**Table of calculated lattice parameters a: crystals of the Cu3Au type**

For 7 crystals of the Cu3Au type, the lattice parameters a were calculated with LDA using VASP, and the results are given in the table. Unlike the other quantities, the mean atomic mass was not calculated but derived from the formula.

```
crystal,a (Å),mean atomic mass (u)
AuRe3,3.8837,189
LaTl3,4.7411,188
Hf3Au,4.2352,183
CdPd3,3.9175,108
Rb3Na,6.4198,70
Be3Fe,3.1733,21
Li3Ti,4.0541,17
```

For the crystals considered here, lattice parameter a and mean atomic mass vary largely independently of each other. The lattice parameter a is largest for Rb3Na (6.4198 Å) and smallest for Be3Fe (3.1733 Å).